For 14 crystals of three elements, I ran r2SCAN calculations in the unnamed code and collected the transverse speed of sound, longitudinal speed of sound and birefringence in the table below.

| crystal | transverse speed of sound (km/s) | longitudinal speed of sound (km/s) | birefringence, extraordinary less ordinary index |
|---|---|---|---|
| BaWO4 (I4_1/a) | 2.037 | 3.944 | −0.001 |
| ThNa2F6 (P-62m) | 2.131 | 4.100 | 0.046 |
| TiPtGe (half-Heusler) | 2.600 | 5.079 | 0.000 |
| AlAgS2 (P3m1) | 2.759 | 5.383 | 0.193 |
| TaAgO3 (R-3c) | 2.938 | 5.707 | −0.003 |
| LiNbO3 (R-3) | 3.042 | 5.734 | −0.388 |
| LiTaO3 (R3c) | 3.532 | 5.882 | 0.009 |
| Mg2SnO4 (spinel) | 3.870 | 7.235 | 0.000 |
| BaTiO3 (cubic perovskite) | 4.424 | 7.473 | 0.000 |
| TaBO4 (I4_1/amd) | 4.630 | 8.124 | 0.005 |
| SrGeO3 (cubic perovskite) | 4.663 | 7.730 | 0.000 |
| AlGa2N3 (I-4m2) | 4.760 | 8.295 | −0.005 |
| Mg3ZnO4 (Pm-3m) | 5.154 | 8.614 | 0.000 |
| CaTiO3 (cubic perovskite) | 5.430 | 9.413 | 0.000 |

The birefringence ranges from -0.388 for LiNbO3 up to 0.193 for AlAgS2. Sorting by transverse speed of sound does not put the birefringence in any recognizable order.